## Films with (100) faces: electron affinity and ionisation energy

We ran HSE06@PBE calculations in GPAW 26.7.0 for 17 films with (100) faces, and the table gives their electron affinity and ionisation energy. Before these calculations, the structures were relaxed with r2SCAN.

```
crystal	crystal structure	film	electron affinity (eV)	ionisation energy (eV)
ZrO2(100)	Pca2_1	10.5 Å	3.07	8.503
Al4GaP5(100)	Imm2	7.8 Å	3.98	6.154
CdHgS2(100)	Pmn2_1	6.3 Å	4.06	6.593
ZnSiN2(100)	Pna2_1	5.2 Å	2.87	6.439
Zn3TeSeS(100)	Imm2	4.0 Å	2.98	5.806
KMgBi(100)	P4/nmm	4.9 Å	2.12	3.323
BaSrF4(100)	P4/nmm	8.4 Å	0.78	8.214
Li2GePbS4(100)	I-42m	9.7 Å	4.04	6.763
CaSO4(100)	Cmcm	10.5 Å	1.25	8.719
GaAlAs2(100)	Pmn2_1	10.1 Å	4.09	5.526
AlGa2Sb3(100)	I-4m2	8.8 Å	3.73	4.946
AlIn2Sb3(100)	I-4m2	9.2 Å	3.60	4.911
RbO(100)	Immm	10.4 Å	0.93	3.371
Ga5As3P2(100)	Imm2	5.9 Å	4.64	5.572
Pb4TeSeS2(100)	C2/m	14.0 Å	3.99	5.700
BaCdSbF(100)	P4/nmm	4.6 Å	2.66	3.833
AlIn2As3(100)	I-4m2	4.2 Å	3.33	5.555
```

- No crystal here exceeds the electron affinity of Ga5As3P2(100), which is 4.64 eV, and none falls below that of BaSrF4(100), which is 0.78 eV.
- We see no clear relation between the electron affinity and the ionisation energy here.
- The 3 crystals that contain oxygen have a mean electron affinity of 1.75 eV. The others average 3.35 eV.